For 12 point defects in crystals that contain phosphorus, the distance to the site's neighbours and change in volume per atom were calculated with SevenNet-l3i5 using SevenNet 0.13.0, and the results are collected in the table below.

```
crystal     crystal structure                                            defect  mean distance to neighbours (Å)  change in volume (%)
GaIn3P4                 P-43m                                            25% Te                             2.81                 10.74
ZrRuP                   P-62m                        Cu-doped, cell of 27 atoms                             2.79                  0.02
MgGeP2                  I-42d                        Te-doped, cell of 32 atoms                             2.74                  2.34
Li3P                 P6_3/mmc  5.56% Ge, +2% biaxial strain in the (0001) plane                             2.71                  0.30
In2BAs2P                I-4m2                        Ge-doped, cell of 30 atoms                             2.66                  2.88
Al2Ga4As5P               P3m1                        In-doped, cell of 36 atoms                             2.63                  1.35
Nb3AsP2                    C2                                            25% Si                             2.61                  1.34
AlGaAsP                  Pmm2                        In-doped, cell of 32 atoms                             2.59                  1.60
KCd4P3                   R-3m  6.25% Ag, −3% biaxial strain in the (0001) plane                             2.47                 -0.26
Al3Ga3As5P               P3m1                        Si-doped, cell of 48 atoms                             2.42                 -0.01
GaP               zinc blende                        Cu-doped, cell of 54 atoms                             2.30                 -1.04
Ga2InAsP2                P3m1                         N-doped, cell of 24 atoms                             2.11                 -4.64
```

Of the crystals in the table, GaIn3P4 with 25% Te has the largest distance to the site's neighbours (2.81 Å) and N-doped Ga2InAsP2 the smallest (2.11 Å). On the whole, the distance to the site's neighbours is larger where the change in volume per atom is larger. Compared with Cu-doped ZrRuP, In-doped AlGaAsP has the larger change in volume per atom (1.60 % against 0.02 %) and nevertheless the smaller distance to the site's neighbours (2.59 Å against 2.79 Å), contrary to the tendency.